In the following table, 16 point defects in crystals that contain tellurium are compared by their maximum atomic spin moment and maximum gap near the Fermi level, each value calculated with PBEsol in VASP 6.6.1.

\begin{tabular}{lrrrr}
\hline
crystal & crystal structure & defect & max. spin moment of an atom (μB) & max. gap near the Fermi level (eV) \\
\hline
GeSb2Te4 & – & Cd-doped, sheet, cell of 28 atoms & 0.07 & 0.4 \\
MoTeS & – & 14.3\% P, sheet & 0.15 & 0.8 \\
KPTeH2O3 & Cm & Si-doped, cell of 32 atoms & 0.18 & 2.9 \\
Cd2TeSe & R3m & Bi-doped, cell of 28 atoms & 0.20 & 0.5 \\
MgTe & wurtzite & Mg vacancy, cell of 35 atoms & 0.20 & 2.2 \\
CsAuTe & Pmma & Sb-doped, −2.4\% biaxial strain in the (001) plane, cell of 24 atoms & 0.22 & 0.7 \\
CaY2Te2Se2 & P2/m & As-doped, cell of 28 atoms & 0.26 & 0.3 \\
Mg4Te3Se & P-4m2 & P-doped, cell of 32 atoms & 0.27 & 1.8 \\
K4SnTe4 & P-43m & 6.25\% As & 0.33 & 0.4 \\
Li2ZrTeO6 & R3 & Zr vacancy, cell of 39 atoms & 0.52 & 2.3 \\
BaSrMgTeO6 & F-43m & Te vacancy, cell of 39 atoms & 0.68 & 2.2 \\
WTeSe & – & W-on-Te antisite, sheet, cell of 36 atoms & 0.86 & 0.8 \\
MgCdTe2 & R3m & 25\% V, +0.75\% biaxial strain in the (0001) plane & 2.50 & 0.6 \\
MnCdTeSe & Cm & Sb-doped, cell of 32 atoms & 4.08 & 0.3 \\
Na6MnTe4 & P6\_3mc & 6.25\% Sb & 4.09 & 1.0 \\
ZnCd2Te3 & I-4m2 & Mn-doped, cell of 30 atoms & 4.15 & 0.7 \\
\hline
\end{tabular}

Comparing maximum gap near the Fermi level with maximum atomic spin moment across the table reveals no clear pattern. Among these crystals, the largest maximum atomic spin moment belongs to Mn-doped ZnCd2Te3 (4.15 μB) and the smallest maximum atomic spin moment to Cd-doped GeSb2Te4 (0.07 μB).